The table below lists the surface energy and mean nearest-neighbour distance of 10 films that contain zinc. All values were calculated with SevenNet-l3i5 in SevenNet.

| crystal | crystal structure | film | surface energy (J/m²) | mean nearest-neighbour distance (Å) |
|---|---|---|---|---|
| Zn2CdHg3Te6(010) | Cm | 13.4 Å | 0.092 | 2.73 |
| HgZnTe2(11-20) | R3m | 11.3 Å | 0.115 | 2.70 |
| TiZn3(111) | Cu3Au type | 4.5 Å | 1.180 | 2.66 |
| Zn5TeS4(100) | I-4m2 | 6.0 Å | 0.369 | 2.34 |
| ZnPbPF(100) | P4/nmm | 4.0 Å | 0.269 | 2.32 |
| Mg3ZnO4(110) | P4/mmm | 10.6 Å | 0.773 | 2.12 |
| Mg5ZnO6(100) | C2/m | 12.8 Å | 0.857 | 2.12 |
| Na2HfZnO4(010) | C2/m | 7.8 Å | 1.367 | 2.09 |
| Mg2ZnO3(010) | C2/m | 13.6 Å | 1.714 | 2.09 |
| Mg4ZnO5(110) | I4/m | 18.9 Å | 1.445 | 2.08 |

The largest mean nearest-neighbour distance in the table belongs to Zn2CdHg3Te6(010), at 2.73 Å. At the other end, Mg4ZnO5(110) has the smallest mean nearest-neighbour distance, at 2.08 Å. There is a general tendency for a higher surface energy to go with a smaller mean nearest-neighbour distance. Do not expect it to hold for every pair. A case that breaks the pattern is TiZn3(111). Its surface energy of 1.180 J/m² is higher than the 0.269 J/m² of ZnPbPF(100), and yet its mean nearest-neighbour distance, at 2.66 Å, is larger than the 2.32 Å of ZnPbPF(100).